Below are elastic constant C11, longitudinal speed of sound and lattice parameter c for 9 crystals of space group P6_3/m. They come from calculations with PBEsol, carried out in the unnamed code.

```
crystal,C11 (GPa),longitudinal speed of sound (km/s),c (Å)
Si3N4,408,11.208,2.91
Ge3N4,295,7.477,3.08
Ti4Al3,208,7.182,4.49
Nb3S4,156,5.866,3.34
Si3As3N,110,5.488,3.83
Sn3N4,143,5.155,3.44
Nb3Se4,126,4.781,3.43
Nb3Te4,106,4.145,3.59
BaMo3Te3,72,3.611,4.56
```

On the whole, the elastic constant C11 rises with the longitudinal speed of sound: where the longitudinal speed of sound is higher, the elastic constant C11 is mostly higher too. Compare Si3As3N and Sn3N4: longitudinal speed of sound 5.488 km/s and 5.155 km/s, elastic constant C11 110 GPa and 143 GPa. Here the crystal with the higher longitudinal speed of sound has the lower elastic constant C11, against the trend. The series Si3N4 408 GPa, Ge3N4 295 GPa, Sn3N4 143 GPa shows the elastic constant C11 decreasing with each step down the group.